Crystals that contain rhenium: computed mean nearest-neighbour distance and maximum zone-centre phonon frequency without LO shift

The table summarizes the mean nearest-neighbour distance and maximum zone-centre phonon frequency without LO shift computed for 15 crystals that contain rhenium, using the PBEsol method as implemented in the unnamed plane-wave code.

| crystal | structure | mean nearest-neighbour distance (Å) | max. phonon at Γ, no LO shift (cm⁻¹) |
|---|---|---|---|
| ReO3 | ReO3 type | 1.873 | 716.37 |
| KAuRe2O8 | I-4 | 1.880 | 962.42 |
| ReO3 | P6_322 | 1.888 | 915.53 |
| Sr2VReO6 | Fm-3m | 2.086 | 733.85 |
| Mn3In2Re3C2 | P-4m2 | 2.155 | 723.63 |
| Re2SiGe | P2_1 | 2.422 | 433.11 |
| Re3Si | Pm-3n | 2.485 | 303.44 |
| Sr2VReS6 | Fm-3m | 2.511 | 484.27 |
| Re2Si | P6_3/mmc | 2.517 | 324.46 |
| Ni2ReSn | Heusler | 2.606 | 194.48 |
| TiNb2Re | P2/m | 2.695 | 256.93 |
| ReW3 | P2/m | 2.707 | 216.59 |
| TaNb2Re | P2/m | 2.736 | 265.47 |
| ZrNb2Re | P2/m | 2.736 | 226.76 |
| InAgPdRe | F-43m | 2.780 | 163.97 |

As a general tendency, crystals whose mean nearest-neighbour distance is larger have a lower maximum zone-centre phonon frequency without LO shift. This tendency is not followed by TaNb2Re and Ni2ReSn. Although the mean nearest-neighbour distance of TaNb2Re is larger (2.736 Å against 2.606 Å), its maximum zone-centre phonon frequency without LO shift of 265.47 cm⁻¹ is higher than the 194.48 cm⁻¹ of Ni2ReSn. For the 4 crystals that contain oxygen, the maximum zone-centre phonon frequency without LO shift averages 832.04 cm⁻¹, against 326.65 cm⁻¹ for all other entries.